Computed band gap and formation energy: crystals of space group P1

We calculated the band gap and formation energy for 11 crystals of space group P1 and collected the results in the table below. The method was r2SCAN, and the program was VASP 6.6.1.

```json
[
  {"crystal": "Si22SnC", "band gap (eV)": 0.6, "formation energy (eV/atom)": 0.072},
  {"crystal": "Hg2GeSnBi3P", "band gap (eV)": 0.0, "formation energy (eV/atom)": 0.127},
  {"crystal": "PtPb3P2", "band gap (eV)": 0.0, "formation energy (eV/atom)": -0.074},
  {"crystal": "PtSi3P2", "band gap (eV)": 0.7, "formation energy (eV/atom)": -0.459},
  {"crystal": "Ta2NbW3C5", "band gap (eV)": 0.0, "formation energy (eV/atom)": -0.298},
  {"crystal": "Zr2Zn4SiGeN8", "band gap (eV)": 2.7, "formation energy (eV/atom)": -0.869},
  {"crystal": "Al2GaInSbN3", "band gap (eV)": 0.0, "formation energy (eV/atom)": -0.451},
  {"crystal": "TaV3O10", "band gap (eV)": 2.1, "formation energy (eV/atom)": -2.617},
  {"crystal": "SiSn3Se7S", "band gap (eV)": 2.0, "formation energy (eV/atom)": -0.423},
  {"crystal": "AlGaIn2AsP3", "band gap (eV)": 1.3, "formation energy (eV/atom)": -0.465},
  {"crystal": "Mg4Se3S5", "band gap (eV)": 0.8, "formation energy (eV/atom)": -0.945}
]
```

As a rule, a higher formation energy went along with a smaller band gap in this table. The rule was a tendency, and it had exceptions. The trend did not hold for every pair. Si22SnC had the higher formation energy (0.072 eV/atom against -0.451 eV/atom), yet its band gap (0.6 eV) was larger than that of Al2GaInSbN3 (0.0 eV). The 4 crystals that contain silicon had a mean band gap of 1.5 eV. For the other crystals the mean was 0.6 eV.